**Maximum atomic spin moment and formation energy for crystals that contain oxygen**

The table lists the maximum atomic spin moment and formation energy of 9 crystals that contain oxygen, calculated with PBE+U in VASP.

| crystal | structure | max. spin moment of an atom (μB) | formation energy (eV/atom) |
|---|---|---|---|
| Rb2V6O13 | C2/m | 1.2 | −2.441 |
| Gd2NiRuO6 | P2_1/c | 6.8 | −2.621 |
| LiLa4VO8 | Cmmm | 1.8 | −3.424 |
| KCrSnO4 | Cc | 2.9 | −1.910 |
| Li4Cr3BiO8 | R-3m | 3.0 | −2.125 |
| LiNi2BiO4 | C2/m | 1.8 | −1.385 |
| RbVRe2O8 | P-3m1 | 2.4 | −2.181 |
| VFe2Cu3O6 | P-3m1 | 4.3 | −1.499 |
| MnBSbO5 | P3_121 | 4.7 | −2.018 |

LiNi2BiO4 has the highest formation energy in the table, −1.385 eV/atom, and LiLa4VO8 the lowest, −3.424 eV/atom. The maximum atomic spin moment does not follow the formation energy in any clear way.